Here you will find 7 crystals of three elements, each with its Fermi velocity and density of states near the Fermi level as calculated in VASP at the LAK level. Each crystal structure had first been relaxed with LDA, and these calculations build on that.

| crystal | structure | mean Fermi velocity (×10⁵ m/s) | DOS within 0.2 eV of the Fermi level (states/eV per atom) |
|---|---|---|---|
| AgAu2Sn | P-6m2 | 8.524 | 0.5 |
| TiWC2 | R-3m | 6.655 | 0.3 |
| MnCoNi2 | C2/m | 3.783 | 0.6 |
| PdSnSb2 | R3m | 7.599 | 0.4 |
| ZrTiSi2 | Pmmm | 5.265 | 0.4 |
| TiVSi2 | Pmmm | 4.211 | 0.6 |
| CoNi2Ru | C2/m | 2.552 | 1.4 |

As a rule, the density of states near the Fermi level goes down as the Fermi velocity goes up, though not in every case. AgAu2Sn does not fit this tendency. Its Fermi velocity is higher than that of TiWC2 (8.524 ×10⁵ m/s against 6.655 ×10⁵ m/s), yet its density of states near the Fermi level is higher (0.5 states/eV per atom against 0.3 states/eV per atom). AgAu2Sn has the highest Fermi velocity in the table, at 8.524 ×10⁵ m/s, and CoNi2Ru the lowest, at 2.552 ×10⁵ m/s.